Computed electron affinity, ionisation energy and band gap in films with (100) faces

The table below lists the electron affinity, ionisation energy and band gap of 18 films with (100) faces, all calculated with LDA in CP2K 2026.2. Structural relaxation had been carried out beforehand with PBEsol, and these structures were used without change.

| crystal | crystal structure | film | electron affinity (eV) | ionisation energy (eV) | band gap (eV) |
|---|---|---|---|---|---|
| SiGeO4(100) | Cmmm | 12.1 Å | 5.8 | 8.44 | 2.6 |
| TiO2(100) | P4_2/mnm | 9.2 Å | 5.7 | 7.97 | 2.3 |
| CdSO4(100) | Pmn2_1 | 6.5 Å | 5.1 | 7.93 | 2.9 |
| Ga2O3(100) | – | 12 Å, Ga at the surface | 5.4 | 7.47 | 2.1 |
| SiGeN2O(100) | P2_1 | 9.6 Å | 4.3 | 7.17 | 2.9 |
| Si3SnF(100) | – | 13 Å, H-capped, F at the surface | 6.4 | 7.10 | 0.7 |
| ScGaO3(100) | C2/m | 18.8 Å | 3.4 | 6.84 | 3.4 |
| GaAlN2(100) | Pmn2_1 | 9.4 Å | 3.7 | 6.17 | 2.4 |
| Zn2GaPN4(100) | I-4 | 4.5 Å | 5.1 | 5.80 | 0.7 |
| Ag2GeS3(100) | Cmc2_1 | 11.7 Å | 4.8 | 5.75 | 1.0 |
| Al3In2As5(100) | Imm2 | 4.1 Å | 3.8 | 5.52 | 1.7 |
| Al4InAs2P3(100) | Imm2 | 8.0 Å | 4.4 | 5.49 | 1.1 |
| GaIn2As3(100) | I-4m2 | 4.2 Å | 4.0 | 5.13 | 1.1 |
| Pb5Te2Se3(100) | C2/m | 6.4 Å | 4.1 | 4.89 | 0.8 |
| In3SbP2(100) | I-4m2 | 8.6 Å | 4.2 | 4.87 | 0.6 |
| Ga3Bi2P(100) | Imm2 | 8.5 Å | 4.1 | 4.64 | 0.6 |
| Sc2Al2InN5(100) | C2/m | 13.2 Å | 3.9 | 4.26 | 0.3 |
| SiGe4(100) | C2/m | 17.2 Å, H-capped | 3.6 | 4.26 | 0.7 |

- The largest band gap in the table belongs to ScGaO3(100) (3.4 eV), and the smallest to Sc2Al2InN5(100) (0.3 eV).
- In most cases, a crystal with a higher ionisation energy than another also has a larger band gap.
- An example of an exception is provided by TiO2(100) and ScGaO3(100). The ionisation energy is higher for TiO2(100) (7.97 eV) than for ScGaO3(100) (6.84 eV), but the band gap is smaller for TiO2(100), at 2.3 eV against 3.4 eV.
- The crystals SiGeN2O(100) and Si3SnF(100) have nearly the same ionisation energy, 7.17 eV and 7.10 eV, yet their band gaps differ clearly, at 2.9 eV and 0.7 eV.